Volume per atom and formation energy of crystals of space group Cmc2_1 that contain carbon

Calculated with PBE in VASP, the volume per atom and formation energy of 7 crystals of space group Cmc2_1 that contain carbon are summarized in the following table. The mean atomic mass is not a calculated quantity but follows directly from the chemical formula.

```
crystal	mean atomic mass (u)	volume per atom (Å³)	formation energy (eV/atom)
GeSn3C2	75.46	20.18	0.68
Mn4CrGeC	50.91	11.18	-0.06
Mn4MoSiC	50.83	11.13	-0.21
VCr4SiC	42.72	10.97	-0.24
NbSi2C3	30.85	11.47	0.00
Si3GeC2	30.15	13.36	0.15
Si5C	25.41	18.04	0.27
```

Every crystal holds the same place in the ordering by volume per atom as in the ordering by formation energy. At 20.18 Å³, the volume per atom of GeSn3C2 is the largest in the table. That of VCr4SiC, 10.97 Å³, is the smallest.